The table lists mean nearest-neighbour distance and band gap for 8 crystals that contain silicon. I calculated every value with SCAN, running VASP.

| crystal | structure | mean nearest-neighbour distance (Å) | band gap (eV) |
|---|---|---|---|
| TaVSi2 | Pmmm | 2.5325 | 0.00 |
| NiRuSi2 | P4/mmm | 2.4438 | 0.00 |
| PdPt3Si3Ge | Pm | 2.4118 | 0.00 |
| RuSi | P2_13 | 2.3798 | 0.34 |
| Si4SnC5 | P3m1 | 1.8987 | 1.03 |
| Mg4SiPbO8 | F-43m | 1.8858 | 2.27 |
| EuSiN2 | P3m1 | 1.8679 | 0.00 |
| SnSiO4 | Pmn2_1 | 1.8523 | 2.81 |

On the whole, the mean nearest-neighbour distance falls as the band gap rises in this table. RuSi and EuSiN2 go the other way. The band gap is 0.34 eV for RuSi and 0.00 eV for EuSiN2, so larger for RuSi, but the mean nearest-neighbour distance of RuSi is larger, 2.3798 Å against 1.8679 Å.